The following table holds calculated lattice parameter c and volume per atom for 8 crystals of space group I4_1md. CP2K was used with optB88-vdW for all of them.

```
crystal  c (Å)  volume per atom (Å³)
NbAs     11.82                 18.01
TaAs     11.81                 17.80
NbP      11.51                 16.20
TaP      11.46                 15.98
ZrMoC     8.90                 14.83
TiMoC     8.57                 12.97
TiMoN     8.07                 12.16
WMoC      8.03                 12.45
```

Crystals with a larger lattice parameter c mostly have a larger volume per atom as well. Not every pair follows the trend. For TiMoN, the lattice parameter c is 8.07 Å and the volume per atom is 12.16 Å³. For WMoC, they are 8.03 Å and 12.45 Å³. So TiMoN has the larger lattice parameter c but the smaller volume per atom.

The lattice parameter c ranges from 8.03 Å for WMoC to 11.82 Å for NbAs. 4 crystals in the table contain molybdenum. Their mean lattice parameter c is 8.39 Å. The mean for the others is 11.65 Å.